Table of minimum direct gaps for crystals of space group P6_3

For 8 crystals of space group P6_3, the minimum direct gaps were calculated with HSE06@PBE using GPAW 26.7.0, and the results are collected below. Before these calculations, all structures had been relaxed with PBE. The column for the mean atomic mass is taken from the formula rather than from the calculations. Calculations of this type leave open whether every one of these crystals can be made, and some have only ever existed on paper.

| crystal | minimum direct gap (eV) | mean atomic mass (u) |
|---|---|---|
| RbAlSiO4 | 6.28 | 29.2 |
| SiGeO4 | 6.21 | 27.5 |
| RbLiSO4 | 7.12 | 26.9 |
| SnSiO4 | 4.83 | 35.1 |
| RbInSiO4 | 4.58 | 41.8 |
| LiAgSO4 | 4.59 | 30.1 |
| LiIO3 | 5.11 | 36.4 |
| KAlSiO4 | 6.27 | 22.6 |

The minimum direct gap ranges from 4.58 eV for RbInSiO4 up to 7.12 eV for RbLiSO4. The minimum direct gap mostly falls as the mean atomic mass rises. LiIO3 and LiAgSO4 go against this: LiIO3 has a mean atomic mass of 36.4 u and LiAgSO4 one of 30.1 u, but the minimum direct gap is 5.11 eV for LiIO3 and 4.59 eV for LiAgSO4, so that of LiIO3 is larger.